## Values of maximum shift of a host atom and outward shift of the neighbours for point defects in crystals that contain indium

Listed below are 11 point defects in crystals that contain indium with their maximum shift of a host atom and outward shift of the neighbours. All values were computed with r2SCAN using the unnamed plane-wave code.

| crystal | crystal structure | defect | max. shift of a host atom (Å) | mean outward shift of neighbours (Å) |
|---|---|---|---|---|
| In4SbAs3 | Cm | Sb-on-As antisite (site 2 of 4), cell of 32 atoms | 0.16 | 0.12 |
| Hf4InN3 | P6_3/mmc | In-on-Hf antisite (6-fold site), cell of 48 atoms | 0.04 | 0.02 |
| In4SbAsP2 | Amm2 | As-on-In antisite (next to 2 P and 2 Sb), cell of 32 atoms | 0.13 | −0.04 |
| InN | wurtzite | N vacancy, cell of 35 atoms | 0.05 | −0.05 |
| Y3Sc2InP6 | P3m1 | P-on-Y antisite (site 3 of 3), cell of 48 atoms | 0.26 | −0.14 |
| In2AsP | R3m | As vacancy (site 2 of 2), cell of 31 atoms | 0.52 | −0.20 |
| AlIn2AsP2 | P3m1 | In vacancy (next to 1 As and 3 P), cell of 23 atoms | 0.36 | −0.23 |
| GaIn2As3 | Imm2 | As vacancy (next to 1 Ga and 3 In), cell of 29 atoms | 0.58 | −0.23 |
| In2SnTe | I-42d | In vacancy, cell of 31 atoms | 0.83 | −0.33 |
| In5Sb2AsP2 | R3m | Sb vacancy (site 1 of 2), cell of 29 atoms | 0.61 | −0.34 |
| GaInS2 | – | Ga vacancy, sheet, cell of 35 atoms | 1.28 | −0.53 |

The outward shift of the neighbours ranges from −0.53 Å for the Ga vacancy in GaInS2 to 0.12 Å for the Sb-on-As antisite in In4SbAs3. Crystals with a larger outward shift of the neighbours tend to have a smaller maximum shift of a host atom. A deviation: the Sb-on-As antisite in In4SbAs3 has outward shift of the neighbours 0.12 Å and maximum shift of a host atom 0.16 Å, while the N vacancy in InN has outward shift of the neighbours −0.05 Å and maximum shift of a host atom 0.05 Å. Although the outward shift of the neighbours of the Sb-on-As antisite in In4SbAs3 is larger, its maximum shift of a host atom is larger.